# Fermi velocity and density of states near the Fermi level of crystals of space group I4/mmm that contain copper

For 14 crystals of space group I4/mmm that contain copper, the table gives the Fermi velocity and density of states near the Fermi level as obtained from PBE calculations carried out with FLEUR. Before these calculations, the structures were relaxed with a different method, PBEsol. The mean atomic mass is simply obtained from the formula, whereas the other values come from the calculations.

| crystal | mean Fermi velocity (×10⁵ m/s) | mean atomic mass (u) | DOS within 0.2 eV of the Fermi level (states/eV per atom) |
|---|---|---|---|
| Co3Cu | 2.549 | 60 | 1.23 |
| TaAl2Cu | 2.748 | 75 | 1.12 |
| Cu2Rh | 3.251 | 77 | 1.02 |
| CoCu2 | 3.641 | 62 | 0.79 |
| Hf2Cu | 4.162 | 140 | 0.50 |
| Ta2CuRu | 4.764 | 132 | 0.71 |
| ScCu2 | 5.023 | 57 | 0.38 |
| CaCu2 | 5.591 | 56 | 0.43 |
| Cu2Pt | 8.062 | 107 | 0.36 |
| CuSn2 | 9.905 | 100 | 0.39 |
| CuHg3 | 10.201 | 166 | 0.32 |
| GaCu2 | 10.650 | 66 | 0.25 |
| Cu2Sn | 11.155 | 82 | 0.26 |
| Al2Cu | 11.394 | 39 | 0.36 |

- The highest density of states near the Fermi level in the table belongs to Co3Cu (1.23 states/eV per atom), the lowest to GaCu2 (0.25 states/eV per atom).
- The Fermi velocity and the density of states near the Fermi level run roughly against each other: a higher Fermi velocity usually comes with a lower density of states near the Fermi level.
- Al2Cu and GaCu2 go against this trend. Al2Cu has the higher Fermi velocity of the two (11.394 ×10⁵ m/s against 10.650 ×10⁵ m/s), yet its density of states near the Fermi level, 0.36 states/eV per atom, is higher than that of GaCu2, 0.25 states/eV per atom.